For 12 crystals of two elements, the Sommerfeld coefficient and maximum lasting d-shell moment were computed with w2dynamics using PBEsol+DMFT. The values are collected in the table below. For the structures themselves, a prior relaxation with r2SCAN was used. DMFT describes the paramagnet at 600 K.

| crystal | structure | Sommerfeld coefficient γ (mJ/(K²·mol of atoms)) | max. lasting moment of a d shell (μB) |
|---|---|---|---|
| Fe7Ni | Fm-3m | 18.742 | 1.785 |
| Cu8Ru | I4/mmm | 1.943 | 0.428 |
| V3Sn | Pm-3n | 5.184 | 0.400 |
| Pt3Ru | Cu3Au type | 4.270 | 0.396 |
| Co2B | antifluorite | 6.300 | 0.364 |
| VS | WC type | 2.758 | 0.301 |
| CoW | P4/mmm | 1.571 | 0.157 |
| RhRu | WC type | 3.196 | 0.150 |
| PtRu3 | Cu3Au type | 3.234 | 0.145 |
| NbAu3 | P4/mmm | 1.537 | 0.129 |
| NbB2 | R-3m | 0.286 | 0.082 |
| Al3Co | P6_3/mmc | 0.473 | 0.035 |

No crystal in the table exceeds Fe7Ni in maximum lasting d-shell moment (1.785 μB), and none falls below Al3Co (0.035 μB). A larger maximum lasting d-shell moment generally goes along with a larger Sommerfeld coefficient in this table. Counter to this trend, the maximum lasting d-shell moment of Cu8Ru (0.428 μB) is larger than that of Co2B (0.364 μB), and yet the Sommerfeld coefficient of Cu8Ru (1.943 mJ/(K²·mol of atoms)) is smaller than that of Co2B (6.300 mJ/(K²·mol of atoms)).